## A table of density and volume per atom for crystals that contain gold

The 9 crystals that contain gold in the table were treated with PBEsol in VASP, and their density and volume per atom are given as calculated. The column of mean atomic mass is fixed by the composition and does not depend on the calculations.

```
crystal     structure  density (g/cm³)  volume per atom (Å³)  mean atomic mass (u)
AuPt             Cmme             20.2                 16.11                 196.0
Zn2Au          I4/mmm             12.1                 14.98                 109.2
AgAu2Sn       Heusler             13.8                 18.65                 155.1
AuSb3          P4/mmm              8.8                 26.40                 140.6
CuAu3Sn4        P-3m1             10.9                 21.42                 141.2
AlInAu2Sb4       P222              9.1                 23.37                 127.8
La2Al6CuAu       P4mm              5.9                 19.83                  70.0
Ag2Au3Sn         C2/m             14.3                 17.91                 154.2
Ag3AuSn4         Pmma              9.2                 22.48                 124.4
```

At the top of the volume per atom scale stands AuSb3 with 26.40 Å³, at the bottom Zn2Au with 14.98 Å³. Ordered by volume per atom, the crystals fall roughly into the reverse order of density. Compared with La2Al6CuAu, AlInAu2Sb4 has a larger volume per atom (23.37 Å³ against 19.83 Å³) but a higher density (9.1 g/cm³ against 5.9 g/cm³), contrary to the trend. The mean atomic mass of AlInAu2Sb4 is 127.8 u, against 70.0 u for La2Al6CuAu. This heavier average more than offsets the larger volume per atom of AlInAu2Sb4, so AlInAu2Sb4 is the denser of the two, density being mean atomic mass over volume per atom. Ag2Au3Sn and Zn2Au also break the trend: the volume per atom of Ag2Au3Sn is larger, at 17.91 Å³ compared with 14.98 Å³, yet its density is higher, at 14.3 g/cm³ compared with 12.1 g/cm³. Although the atoms of Ag2Au3Sn take up more room than those of Zn2Au, Ag2Au3Sn is the denser crystal. Density is mean atomic mass over volume per atom, and the mean atomic mass of Ag2Au3Sn, 154.2 u, exceeds that of Zn2Au, 109.2 u, enough to outweigh the larger volume.